## Crystals of two elements: calculated mean nearest-neighbour distance and density

We calculate the mean nearest-neighbour distance and density of 10 crystals of two elements with PET-OMat-S, using UPET 0.3.1, and collect the results in the table below. The column with the mean atomic mass follows from the formula and does not depend on the calculations.

| crystal | structure | mean nearest-neighbour distance (Å) | mean atomic mass (u) | density (g/cm³) |
|---|---|---|---|---|
| AlW3 | Pm-3n | 2.58 | 144.6 | 15.339 |
| GaAg2 | P-62m | 2.77 | 95.2 | 9.112 |
| YCo3 | R-3m | 2.54 | 66.4 | 7.688 |
| AgP3 | Cu3Au type | 2.85 | 50.2 | 5.118 |
| Ta3Se4 | C2/m | 2.61 | 122.7 | 10.190 |
| Ge7Sn | Pmm2 | 2.52 | 78.4 | 5.103 |
| TaGe | P6_3/mmc | 2.56 | 126.8 | 9.467 |
| LaSi2 | I4_1/amd | 2.62 | 65.0 | 4.975 |
| Cu3O4 | Fd-3m | 1.96 | 36.4 | 5.880 |
| FePb | P2_13 | 2.76 | 131.5 | 11.199 |

Of all entries, AlW3 shows the highest density (15.339 g/cm³) and LaSi2 the lowest (4.975 g/cm³). Sort the table by mean atomic mass, and the density mostly increases along with it. Ge7Sn does not fit this tendency: its mean atomic mass is higher than that of Cu3O4 (78.4 u against 36.4 u), yet its density is lower, 5.103 g/cm³ against 5.880 g/cm³. Why is Ge7Sn less dense than Cu3O4 when its atoms weigh more? Its atoms occupy 25.510 Å³ each, while those of Cu3O4 occupy 10.273 Å³, and this more than makes up for the extra mass.